# Formation energies in crystals of three elements

Here we collect the formation energies of 17 crystals of three elements. The values come from calculations with PBEsol, run in GPAW. The mean atomic mass is not a calculated result. It follows from the formula.

| crystal | formation energy (eV/atom) | mean atomic mass (u) |
|---|---|---|
| MgNiO2 (R-3m) | -1.6654 | 29 |
| Na4SnO3 (Cc) | -1.4171 | 32 |
| Mn3RuS8 (R-3) | -0.6300 | 44 |
| LiSbS2 (C2/c) | -0.7359 | 48 |
| NaAgO (P4/mmm) | -0.4974 | 49 |
| NiAsS (P2_13) | -0.4279 | 55 |
| LuBS3 (R-3c) | -1.1533 | 56 |
| MnFeNi2 (Imm2) | 0.0013 | 57 |
| LaCu2Si2 (I4/mmm) | -0.6349 | 64 |
| Ca2GaAg (Amm2) | -0.3603 | 64 |
| WPbO5 (Pm) | -1.4853 | 67 |
| HfNb4C3 (P6_3/mmc) | -0.5425 | 73 |
| Ni3PtGe4 (R3) | -0.2323 | 83 |
| Ti3Ta5C4 (P3m1) | -0.5696 | 91 |
| InNiAu (P3m1) | -0.0789 | 123 |
| CdSiBi2 (P3m1) | 0.3452 | 140 |
| AgAu4Sb (P-6m2) | 0.0327 | 170 |

Of all crystals here, CdSiBi2 has the highest formation energy, with 0.3452 eV/atom. At the other end is MgNiO2, with -1.6654 eV/atom. Crystals with a higher mean atomic mass mostly have a higher formation energy as well. An exception is WPbO5. Its mean atomic mass of 67 u is higher than the 49 u of NaAgO. Its formation energy of -1.4853 eV/atom is lower than the -0.4974 eV/atom of NaAgO. The mean formation energy is -1.2663 eV/atom for the 4 crystals that contain oxygen. It is -0.3836 eV/atom for the remaining ones. The mean atomic mass of LuBS3 (56 u) is close to that of MnFeNi2 (57 u). The formation energy is not. It is -1.1533 eV/atom for LuBS3 and 0.0013 eV/atom for MnFeNi2.